### Table of density, volume per atom and formation energy for crystals that contain lead

The table lists the density, volume per atom and formation energy of 6 crystals that contain lead, as calculated with PBE in VASP.

| crystal | density (g/cm³) | volume per atom (Å³) | formation energy (eV/atom) |
|---|---|---|---|
| Cd2Ni6HgPb3 (P-6m2) | 10.523 | 18.400 | 0.04 |
| CaPb2 (P6_3/mmc) | 7.655 | 32.862 | -0.31 |
| Pb2SeS (P2_1/m) | 7.641 | 28.546 | -0.55 |
| CaHfSnPbO6 (Pmm2) | 7.552 | 14.084 | -2.37 |
| SrSn2Pb (P4/mmm) | 7.326 | 30.161 | -0.37 |
| La2SnPbO6 (R-3) | 7.012 | 16.571 | -2.39 |

Where the formation energy is higher, the density is usually higher too. An exception is seen for SrSn2Pb and Pb2SeS: SrSn2Pb has the higher formation energy of the two (-0.37 eV/atom against -0.55 eV/atom), yet its density is lower (7.326 g/cm³ against 7.641 g/cm³).